Calculations with r2SCAN+D3(BJ)-ATM in the unnamed code gave the effective electron masses of the 14 crystals that contain yttrium listed here. The mean atomic mass required no calculation. It was determined from the formula of each crystal.

```
crystal	mean atomic mass (u)	electron mass (mₑ)
YAuO2 (R-3m)	79.5	0.41
KNaY4Cu2S8 (Amm2)	50.1	0.71
Y2TaNbO8 (C2)	48.3	3.15
Y2TaNbO8 (P1)	48.3	1.56
Y2InCu3O6 (C2/m)	48.3	0.75
YSc2In2N5 (R3m)	47.8	0.58
Y2AlGa2InN6 (P1)	45.3	0.37
La3YAl4O12 (Im-3m)	40.3	0.54
La2YAl3O9 (P-3m1)	39.4	0.53
YAlGaN3 (Cc)	37.9	0.62
LaYAl2O6 (P4/mmm)	37.8	0.52
LaY3Al4O12 (Im-3m)	35.3	0.49
YV2GaO8 (I-4)	32.4	3.53
YV2AlO8 (I-4)	28.8	4.27
```

In these results, effective electron mass and mean atomic mass did not appear to be related in any clear way. Of all entries, the effective electron mass of YV2AlO8 was largest (4.27 mₑ), and that of Y2AlGa2InN6 was smallest (0.37 mₑ).